The table below lists the distance to the site's neighbours, change in volume per atom and density of states near the Fermi level of 14 point defects in crystals that contain niobium. I calculated all values with PBE+D3(BJ) in VASP 6.6.1.

\begin{tabular}{lrrrrr}
\hline
crystal & crystal structure & defect & mean distance to neighbours (Å) & change in volume (\%) & DOS within 0.4 eV of the Fermi level (states/eV per atom) \\
\hline
Nb2Se3S & P3m1 & P-doped, cell of 24 atoms & 2.4407 & 0.753 & 0.628 \\
TaNbS4 & P6\_3/mmc & 12.5\% As & 2.6775 & 1.582 & 0.545 \\
NbWSeS3 & Pmm2 & 16.7\% P & 2.4391 & -0.684 & 0.496 \\
NbSnS4 & P-3m1 & Ga-doped, cell of 24 atoms & 2.4492 & -3.210 & 0.436 \\
NbInTe2Se2 & P2/m & Cl-doped, cell of 24 atoms & 2.7853 & 0.961 & 0.419 \\
NbWMo2Se8 & P3m1 & 16.7\% Al & 2.5812 & 0.844 & 0.407 \\
NbSn2S6 & P-3m1 & 25\% In & 2.5894 & -0.551 & 0.375 \\
Nb2W2Se7S & Pm & 7.14\% Sb & 2.9217 & 0.455 & 0.364 \\
NbWSe2S2 & P-6m2 & 12.5\% N & 1.9947 & -0.642 & 0.346 \\
NbWSe4 & P-6m2 & Cl-doped, cell of 24 atoms & 2.5514 & -0.343 & 0.303 \\
NbSnSe2S2 & P2/m & N-doped, cell of 24 atoms & 2.1048 & -0.926 & 0.299 \\
Nb2CS2 & R-3m & 25\% Ta & 2.3475 & 0.435 & 0.283 \\
NbWMo2S8 & P3m1 & Sb-doped, cell of 36 atoms & 2.5860 & 2.547 & 0.269 \\
NbWS4 & P-6m2 & 25\% Sb & 2.9979 & 5.516 & 0.231 \\
\hline
\end{tabular}

Of all entries, P-doped Nb2Se3S has the highest density of states near the Fermi level, at 0.628 states/eV per atom, and NbWS4 with 25% Sb the lowest, at 0.231 states/eV per atom. Sorting the table by density of states near the Fermi level does not bring the change in volume per atom values into any recognizable order.